C-axis product of resistivity and mean free path and volume per atom of crystals of two elements

Listed below are 7 crystals of two elements together with their c-axis product of resistivity and mean free path and volume per atom, each obtained from an r2SCAN calculation in the unnamed plane-wave code.

```
crystal,structure,c-axis product of resistivity and mean free path (×10⁻¹⁶ Ω m²),volume per atom (Å³)
Pt3Rh,P4/mmm,4.56,14.9
NbPt,NiAs type,10.80,19.0
TaB2,I4_1/amd,6.68,9.1
LiTi2,I4/mmm,13.98,18.5
Sc2N,I4_1/amd,16.80,16.0
TaV,P4/mmm,9.41,15.8
AlRh,NiAs type,5.72,13.9
```

- There is a general tendency for the volume per atom to be larger where the c-axis product of resistivity and mean free path is larger, although the pattern is not strict.
- One departure from the trend involves TaB2 and Pt3Rh. The c-axis product of resistivity and mean free path is 6.68 ×10⁻¹⁶ Ω m² for TaB2 and 4.56 ×10⁻¹⁶ Ω m² for Pt3Rh, whereas the volume per atom is 9.1 Å³ and 14.9 Å³ respectively, so the volume per atom of TaB2 is smaller despite its larger c-axis product of resistivity and mean free path.
- The volume per atom ranges from 9.1 Å³ for TaB2 up to 19.0 Å³ for NbPt.